Here are 14 sheets that contain sulfur with their effective electron mass, layer spacing, energy above the bulk and effective hole mass. Every value comes from an r2SCAN+D3(BJ) calculation in VASP.

| crystal | form | electron mass (mₑ) | layer spacing (Å) | energy above the bulk (J/m²) | hole mass (mₑ) |
|---|---|---|---|---|---|
| Ga2TeS | 2 layers | 0.21 | 8.083 | 0.296 | 0.2 |
| Hf2Se3S | 3 layers | 0.39 | 6.161 | 0.344 | 0.2 |
| Hf2TiS6 | 2 layers | 0.59 | 5.847 | 0.367 | 0.2 |
| ZrSeS | 5 layers | 0.49 | 6.031 | 0.361 | 0.2 |
| SiSeS | 2 layers | 0.26 | 6.020 | 0.340 | 0.4 |
| ZrPtSe2S2 | 2 layers | 0.41 | 5.898 | 0.410 | 0.7 |
| WS2 | 2 layers | 0.30 | 6.223 | 0.479 | 0.9 |
| W3MoS8 | 2 layers | 0.36 | 6.215 | 0.474 | 1.0 |
| W2MoS6 | 2 layers | 0.36 | 6.203 | 0.473 | 1.1 |
| WMo2Se3S3 | 2 layers | 0.46 | 6.415 | 0.451 | 1.2 |
| Ga2In2Se3S | 2 layers | 0.17 | 8.201 | 0.267 | 3.0 |
| InS | 2 layers | 0.23 | 8.186 | 0.264 | 4.9 |
| GaInS2 | 4 layers | 0.23 | 8.001 | 0.290 | 4.9 |
| GaS | 3 layers | 0.49 | 7.766 | 0.279 | 4.9 |

- Effective electron mass and layer spacing roughly move against each other: where the effective electron mass is larger, the layer spacing is mostly smaller.
- Compare GaS and SiSeS. The effective electron mass of GaS is larger (0.49 mₑ against 0.26 mₑ), but its layer spacing is larger (7.766 Å against 6.020 Å).
- The 4 crystals that contain gallium have a mean layer spacing of 8.013 Å. For the others it is 6.320 Å.
- The layer spacing spans from Hf2TiS6, at 5.847 Å, to Ga2In2Se3S, at 8.201 Å.